# Calculated formation energy and Debye temperature of crystals that contain oxygen

For 7 crystals that contain oxygen, the formation energy and Debye temperature were calculated with PBE using VASP and are given below. Unlike the other columns, the mean atomic mass comes directly from the formula, not from the calculations.

| crystal | structure | formation energy (eV/atom) | mean atomic mass (u) | elastic Debye temperature (K) |
|---|---|---|---|---|
| SnSiO4 | P2 | −2.06 | 35 | 287.8 |
| ZrTiPb2O6 | Cm | −2.41 | 65 | 266.2 |
| ZrGeO4 | P4/nbm | −2.51 | 38 | 536.2 |
| MgCo2O4 | Pmmn | −1.50 | 29 | 463.1 |
| CaSnO3 | R-3 | −2.27 | 41 | 461.7 |
| Cd2SnO4 | Imma | −1.32 | 58 | 331.4 |
| Ba2O3 | I4_1md | −2.06 | 65 | 252.8 |

In most cases, the Debye temperature is lower where the mean atomic mass is higher. CaSnO3 departs from this trend: its mean atomic mass of 41 u exceeds the 35 u of SnSiO4, yet its Debye temperature of 461.7 K is higher than the 287.8 K of SnSiO4.